## Band gaps of crystals that contain nitrogen

For 8 crystals that contain nitrogen, the band gaps below were calculated with PBE using SIESTA. Structures had been relaxed with PBEsol before these calculations. The mean atomic mass is taken from the formula, not from any calculation.

```
crystal    structure  band gap (eV)  mean atomic mass (u)
Zr2HfN3         Immm            0.0                 67.16
Hf2MoN3        P-3m1            0.0                 82.49
ScN        rock salt            0.0                 29.48
Y2Sc2AlN5         Cm            0.4                 36.47
GaInN2            Cm            0.6                 53.14
Ga3AlN4         P3m1            2.5                 36.52
GaAl3N4         P3m1            3.5                 25.84
Si3N4         P6_3/m            4.1                 20.04
```

Crystals with a larger band gap mostly have a lower mean atomic mass. The tendency fails for GaInN2 compared with ScN: band gap 0.6 eV against 0.0 eV, yet mean atomic mass 53.14 u against 29.48 u, so its mean atomic mass is higher despite its larger band gap.